Point defects in crystals that contain titanium: maximum atomic spin moment and density of states near the Fermi level

For 9 point defects in crystals that contain titanium, I give the maximum atomic spin moment and density of states near the Fermi level below. These are calculated values, obtained with PBE as implemented in VASP 6.6.1.

| crystal | crystal structure | defect | max. spin moment of an atom (μB) | DOS within 0.4 eV of the Fermi level (states/eV per atom) |
|---|---|---|---|---|
| TiNbCo4 | F-43m | Nb-on-Co antisite, cell of 24 atoms | 0.00 | 1.42 |
| TiCoGe | P-62m | N interstitial, cell of 28 atoms | 0.45 | 0.76 |
| TiCoSi | P-62m | 11.1% Ge | 0.02 | 0.76 |
| TiCrB | P-62m | 16.7% Cl | 1.06 | 0.73 |
| MgTiCu2 | P4/mmm | 25% Ta | 0.37 | 0.71 |
| Mg7Ti | P-6m2 | Ag-doped, cell of 24 atoms | 1.14 | 0.69 |
| MgTiSnTe4 | – | Bi-doped, sheet, cell of 28 atoms | 0.60 | 0.54 |
| Ti2VCN2 | P-3m1 | Bi-doped, cell of 24 atoms | 1.24 | 0.45 |
| Ti3NiCu2S8 | R-3m | Pd-doped, cell of 28 atoms | 0.88 | 0.43 |

Crystals with a higher density of states near the Fermi level mostly have a smaller maximum atomic spin moment, though not in every case. TiCrB with 16.7% Cl and Bi-doped MgTiSnTe4 do not fit the tendency. With 0.73 states/eV per atom against 0.54 states/eV per atom, TiCrB with 16.7% Cl has the higher density of states near the Fermi level, while its maximum atomic spin moment of 1.06 μB is larger than the 0.60 μB of Bi-doped MgTiSnTe4. Likewise, Ag-doped Mg7Ti and Pd-doped Ti3NiCu2S8 do not follow the pattern. The higher density of states near the Fermi level belongs to Ag-doped Mg7Ti (0.69 states/eV per atom vs. 0.43 states/eV per atom for Pd-doped Ti3NiCu2S8), while the maximum atomic spin moment of Ag-doped Mg7Ti, 1.14 μB, is larger than that of Pd-doped Ti3NiCu2S8, 0.88 μB. The 3 crystals that contain cobalt have a mean maximum atomic spin moment of 0.16 μB. The others average 0.88 μB. I find the largest maximum atomic spin moment for Bi-doped Ti2VCN2 (1.24 μB) and the smallest for the Nb-on-Co antisite in TiNbCo4 (0.00 μB).